### Calculated defect formation energy, maximum shift of a host atom and gap between filled and empty levels for point defects in crystals that contain sulfur

Here we report the defect formation energy, maximum shift of a host atom and gap between filled and empty levels for 11 point defects in crystals that contain sulfur, all calculated with PBEsol using VASP.

```
crystal   crystal structure                                       defect  defect formation energy (eV)  max. shift of a host atom (Å)  gap between filled and empty levels (eV)
K2S            antifluorite            Li interstitial, cell of 25 atoms                           1.2                           2.64                                      0.00
Cs4Au6S5               P31m            Cs interstitial, cell of 31 atoms                           0.8                           1.45                                      0.00
AgSbS2                 C2/c                 Sb vacancy, cell of 31 atoms                           1.9                           0.98                                      0.00
SnPbSeS                 R3m           S-on-Sn antisite, cell of 28 atoms                           2.0                           0.72                                      0.00
Ag3SbS3                 R3c                 Sb vacancy, cell of 27 atoms                           2.6                           0.63                                      0.00
ZnS                     R3m    S vacancy (site 3 of 4), cell of 31 atoms                           2.1                           0.55                                      1.69
Sc2CS                   R3m  Sc vacancy (13-fold site), cell of 27 atoms                           5.6                           0.49                                      0.05
Mg6SeS5                P3m1            Mg interstitial, cell of 37 atoms                           2.6                           0.43                                      0.72
K3NaS2O8              P-3m1                  S vacancy, cell of 27 atoms                          13.8                           0.37                                      1.72
Cd2TeS                P-4m2           S-on-Te antisite, cell of 32 atoms                          -0.5                           0.21                                      0.42
Na2PS3                 C2/m             P interstitial, cell of 37 atoms                           3.5                           0.16                                      0.43
```

Crystals with a larger maximum shift of a host atom mostly have a smaller gap between filled and empty levels. Compare the S vacancy in ZnS with the S-on-Te antisite in Cd2TeS: the S vacancy in ZnS has a larger maximum shift of a host atom (0.55 Å against 0.21 Å), and still its gap between filled and empty levels is larger (1.69 eV against 0.42 eV). The table's largest maximum shift of a host atom belongs to the Li interstitial in K2S (2.64 Å), its smallest to the P interstitial in Na2PS3 (0.16 Å). The defects are neutral, and their energies refer to atoms exchanged with the pure elements.